### Calculated change in volume per atom, substitution energy and distance to the site's neighbours for platinum-doped crystals

This entry covers 13 platinum-doped crystals. Their change in volume per atom, substitution energy and distance to the site's neighbours come from SevenNet-0 calculations run in SevenNet.

```
crystal	crystal structure	defect	change in volume (%)	substitution energy (eV)	mean distance to neighbours (Å)
Hf2Cu	I4/mmm	Pt-doped, −0.8% biaxial strain in the (001) plane, cell of 27 atoms	0.552	-1.714	2.95
Al6CuAg	P4/mmm	Pt-doped, cell of 32 atoms	0.301	-1.592	2.80
In4CuAg	I422	Pt-doped, cell of 24 atoms	-1.752	-1.281	2.83
KFe2As2	I4/mmm	Pt-doped, cell of 25 atoms	1.261	-0.612	2.58
MgCuAs	P4/nmm	Pt-doped, cell of 24 atoms	1.128	-0.533	2.78
Ir5Sn7	I4mm	Pt-doped, cell of 36 atoms	0.237	-0.502	2.81
Pd	fcc	Pt-doped, cell of 27 atoms	0.013	-0.070	2.79
Ti3Ir	Pm-3n	Pt-doped, cell of 32 atoms	0.127	-0.048	2.82
Ru	hcp	Pt-doped, cell of 36 atoms	0.685	0.049	2.76
GdPd2P2	I4/mmm	Pt-doped, cell of 25 atoms	0.246	0.166	2.47
PdPb2	I4/mcm	Pt-doped, cell of 24 atoms	0.119	0.243	3.00
Fe9Co7	Pm-3m	Pt-doped, cell of 32 atoms	1.966	0.264	2.56
FeNi3	I4/mmm	Pt-doped, cell of 32 atoms	1.272	0.407	2.57
```

Pt-doped Fe9Co7 has the largest change in volume per atom in the table, at 1.966 %, and Pt-doped In4CuAg the smallest, at −1.752 %. A larger change in volume per atom tends to come with a smaller distance to the site's neighbours in this table. It does not hold for Pt-doped Hf2Cu and Pt-doped Pd. Here the crystal with the larger change in volume per atom, Pt-doped Hf2Cu (0.552 % against 0.013 %), is also the one whose distance to the site's neighbours is larger (2.95 Å against 2.79 Å). For the 3 crystals that contain iron, the mean change in volume per atom is 1.500 %, while the other crystals average 0.166 %.

Each defect is neutral, and its energy is taken relative to the pure elements, with which atoms are exchanged.